Formation energy and volume per atom for a set of crystals of space group P4mm that contain fluorine

The entries in the table are the formation energy and volume per atom of 7 crystals of space group P4mm that contain fluorine, computed with PBE+U in VASP. The mean atomic mass is simply obtained from the formula, whereas the other values come from the calculations.

```
crystal,formation energy (eV/atom),volume per atom (Å³),mean atomic mass (u)
Ba3EuF8,-4.12,18.02,60
BaEu3Cl4F4,-3.57,21.30,68
Na2MnCuF6,-2.59,14.03,28
SrEu3Br4F4,-3.35,22.60,78
K2NiCuF6,-2.52,13.57,31
Na2NiCuF6,-2.41,12.77,28
K2MnCuF6,-2.71,14.53,31
```

Crystals with a higher mean atomic mass tend to have a larger volume per atom as well, although the trend is not without exceptions. K2NiCuF6 and Na2MnCuF6 go against this trend. K2NiCuF6 has the higher mean atomic mass of the two (31 u against 28 u), yet its volume per atom, 13.57 Å³, is smaller than that of Na2MnCuF6, 14.03 Å³. The largest volume per atom in the table belongs to SrEu3Br4F4 (22.60 Å³), the smallest to Na2NiCuF6 (12.77 Å³).